The table lists density and mean nearest-neighbour distance for 17 crystals that contain arsenic. All values were calculated with PET-OMat-S in UPET.

```
crystal	density (g/cm³)	mean nearest-neighbour distance (Å)
Ta4AsP3 (Cm)	11.3	2.5442
Mn2NiAuAs2 (R3m)	8.2	2.4757
NaHgAs (P4/nmm)	6.6	2.9278
Ga3AsN2 (R3)	5.7	2.0704
CdHgAsCl (P3m1)	5.6	2.6335
Ga3As2N (Cc)	5.5	2.1587
LiFeAs (P4/nmm)	5.3	2.4766
Ga4InAs5 (Imm2)	5.1	2.5073
Ga6Sb3As2P (P31m)	5.1	2.5047
Ga3SbAsP (P3m1)	4.9	2.4705
AlGaInAs3 (Imm2)	4.7	2.5249
AlB4As5 (R3m)	4.7	2.1183
AlBSbAs (P3m1)	4.7	2.3250
In8AsP7 (Fmm2)	4.7	2.5842
Al3InAs4 (Amm2)	4.1	2.5019
AlAs (wurtzite)	3.6	2.4801
K5SnAs3 (P2_1/c)	2.9	3.0668
```

For mean nearest-neighbour distance, K5SnAs3 leads with 3.0668 Å. Ga3AsN2 comes last with 2.0704 Å. In this set, the mean nearest-neighbour distance does not follow the density in any clear way. Compare Ga3AsN2 and CdHgAsCl. Their densities are 5.7 g/cm³ and 5.6 g/cm³, nearly equal. Their mean nearest-neighbour distances are 2.0704 Å and 2.6335 Å, clearly apart.